# Selected crystals with the half-Heusler structure and their calculated minimum direct gap and volume per atom

The following table presents the minimum direct gap and volume per atom of 10 crystals with the half-Heusler structure, as calculated with AM05 using Quantum ESPRESSO. The mean atomic mass requires no calculation of the crystal, since it is fixed by the chemical formula.

<table>
<tr><th>crystal</th><th>mean atomic mass (u)</th><th>minimum direct gap (eV)</th><th>volume per atom (Å³)</th></tr>
<tr><td>LiZnP</td><td>34.43</td><td>1.655</td><td>15.2</td></tr>
<tr><td>SrHF</td><td>35.88</td><td>4.672</td><td>16.2</td></tr>
<tr><td>VFeP</td><td>45.92</td><td>0.992</td><td>12.2</td></tr>
<tr><td>TiPdSi</td><td>60.79</td><td>1.557</td><td>16.3</td></tr>
<tr><td>ZrCoAs</td><td>75.03</td><td>1.983</td><td>15.9</td></tr>
<tr><td>ZrPdSi</td><td>75.24</td><td>1.211</td><td>18.3</td></tr>
<tr><td>VFeSb</td><td>76.18</td><td>0.971</td><td>15.5</td></tr>
<tr><td>ZrCoSb</td><td>90.64</td><td>1.796</td><td>18.1</td></tr>
<tr><td>VFeBi</td><td>105.26</td><td>1.015</td><td>16.7</td></tr>
<tr><td>ZrCoBi</td><td>119.71</td><td>1.757</td><td>19.2</td></tr>
</table>

In general, the volume per atom tends to be larger where the mean atomic mass is higher. A counterexample is provided by VFeSb and TiPdSi. With a mean atomic mass of 76.18 u, VFeSb exceeds the 60.79 u of TiPdSi in this respect, yet its volume per atom is smaller: 15.5 Å³, as opposed to 16.3 Å³ for TiPdSi.